The minimum direct gaps of crystals of space group R3m

GPAW was used with WC to calculate the minimum direct gaps of 8 crystals of space group R3m. The table gives the results. The crystal structures were relaxed beforehand with PBEsol. The mean atomic mass comes from the formula alone. No calculation is needed for it.

| crystal | minimum direct gap (eV) | mean atomic mass (u) |
|---|---|---|
| HfSi3O8 | 4.734 | 32.6 |
| KBrO3 | 3.614 | 33.4 |
| Sr3LaTa3O12 | 3.225 | 59.8 |
| GaB3SbN3 | 2.943 | 33.2 |
| CaTiO2F2 | 2.874 | 26.3 |
| GaAlN2 | 2.749 | 31.2 |
| MgScGa3CdO8 | 2.395 | 37.1 |
| Al2SbP | 0.360 | 51.7 |

No clear trend links the minimum direct gap to the mean atomic mass in these crystals. The mean atomic mass is almost equal for HfSi3O8 (32.6 u) and GaB3SbN3 (33.2 u). The minimum direct gap is not: 4.734 eV for HfSi3O8, 2.943 eV for GaB3SbN3.